Calculations with PBE in Quantum ESPRESSO gave the density of states near the Fermi level, surface energy and mean nearest-neighbour distance listed here for 7 films with (001) faces.

| crystal | crystal structure | film | DOS within 0.2 eV of the Fermi level (states/eV per atom) | surface energy (J/m²) | mean nearest-neighbour distance (Å) |
|---|---|---|---|---|---|
| W(001) | bcc | 11.2 Å | 0.9 | 4.0 | 2.70 |
| LuBi(001) | rock salt | 15.5 Å | 0.1 | 0.5 | 3.06 |
| Ta2NbGe6(001) | C222 | 13.6 Å | 0.6 | 1.7 | 2.62 |
| Zr(001) | fcc | 11.3 Å | 1.8 | 1.4 | 3.10 |
| TiSi(001) | Pnma | 10.0 Å | 0.9 | 2.4 | 2.47 |
| ZrSi2(001) | Cmcm | 3.7 Å | 0.6 | 1.6 | 2.49 |
| In(001) | bcc | 5.7 Å | 0.6 | 0.4 | 3.28 |

A higher surface energy tended to go with a smaller mean nearest-neighbour distance. A counterexample was W(001) compared with ZrSi2(001). Its surface energy of 4.0 J/m² exceeded the 1.6 J/m² of ZrSi2(001), but its mean nearest-neighbour distance of 2.70 Å was larger than the 2.49 Å of ZrSi2(001). At the top of the range in surface energy stood W(001) with 4.0 J/m², and at the bottom In(001) with 0.4 J/m².